For each of 16 point defects in crystals that contain tungsten, the table gives the maximum gap near the Fermi level and substitution energy, computed with r2SCAN+D3(BJ) using the VASP code.

```
crystal	crystal structure	defect	max. gap near the Fermi level (eV)	substitution energy (eV)
WMoTe2S2	Cm	Al-doped, cell of 36 atoms	0.4	2.73
WMoTeS3	P3m1	Cl-doped, cell of 24 atoms	0.3	1.59
W2TeSe2S	P3m1	Br-doped, cell of 24 atoms	0.3	1.50
WMo3S8	Pmm2	As-doped, cell of 24 atoms	0.6	2.05
WMoSeS3	P3m1	Ta-doped, cell of 24 atoms	0.8	-0.77
WTeSe	P6_3mc	Sb-doped, cell of 24 atoms	0.7	2.11
W4SeS7	P3m1	Bi-doped, cell of 36 atoms	0.7	3.18
W4Se7S	Pm	P-doped, cell of 24 atoms	0.7	1.29
WSeS	P-3m1	P-doped, cell of 24 atoms	0.8	1.24
WSe2	P6_3/mmc	Ir-doped, cell of 24 atoms	0.2	2.99
W2Se3S	P3m1	V-doped, cell of 24 atoms	0.8	-0.40
WS2	R3m	As-doped, cell of 36 atoms	1.0	2.11
W2Te2SeS	P3m1	Cl-doped, cell of 24 atoms	0.3	1.37
W2Mo2Se7S	Pm	As-doped, cell of 24 atoms	0.7	1.56
WMoSe2S2	P3m1	As-doped, cell of 24 atoms	0.8	1.51
WSnSeS3	P3m1	Br-doped, cell of 24 atoms	0.3	1.05
```

Plotting the substitution energy against the maximum gap near the Fermi level for these crystals would give a scatter with no clear trend. The defects are taken to be neutral, and the energies count atoms as exchanged with the elements in their pure form.